I calculated the net spin moment per atom, density of states near the Fermi level and work function of 9 films that contain platinum with PBE, using CP2K, and put the results in the table below. For the structures I used PBEsol relaxations done in advance, with a different method from the one used here.

| crystal | crystal structure | film | net moment per atom (μB) | DOS within 0.2 eV of the Fermi level (states/eV per atom) | work function (eV) |
|---|---|---|---|---|---|
| Fe3Pt(111) | Cu3Au type | 10.6 Å | 2.2 | 1.14 | 4.61 |
| Mn2PtIr(001) | C2/m | 4.3 Å | 2.0 | 1.06 | 4.74 |
| Fe2NiPt(110) | Pmmm | 4.2 Å | 1.8 | 1.06 | 4.85 |
| Fe2PdPt(100) | I4/mmm | 5.7 Å | 1.8 | 0.87 | 4.68 |
| FePt(110) | P4/mmm | 9.5 Å | 1.7 | 0.83 | 4.87 |
| MnPtSb(110) | half-Heusler | 8.7 Å | 1.3 | 0.36 | 4.42 |
| Fe2Pt3Si(110) | – | 11 Å, Si at the surface | 1.1 | 0.51 | 4.85 |
| CrPtSb2(10-10) | P-3m1 | 14.3 Å | 0.8 | 0.46 | 4.65 |
| MnAl2Pt3(110) | – | 13 Å, Mn at the surface | 0.7 | 0.48 | 4.73 |

Of all the entries, Fe3Pt(111) comes out with the largest net spin moment per atom (2.2 μB), while the smallest net spin moment per atom belongs to MnAl2Pt3(110) (0.7 μB). As a rough trend, the entries with a higher density of states near the Fermi level also have a larger net spin moment per atom. It doesn't hold for every pair. For MnAl2Pt3(110) I get a density of states near the Fermi level of 0.48 states/eV per atom and a net spin moment per atom of 0.7 μB, for MnPtSb(110) a density of states near the Fermi level of 0.36 states/eV per atom and a net spin moment per atom of 1.3 μB, so MnAl2Pt3(110) has the higher density of states near the Fermi level but its net spin moment per atom is smaller. Averaged over the 5 crystals that contain iron, the net spin moment per atom is 1.7 μB. For the rest it is 1.2 μB.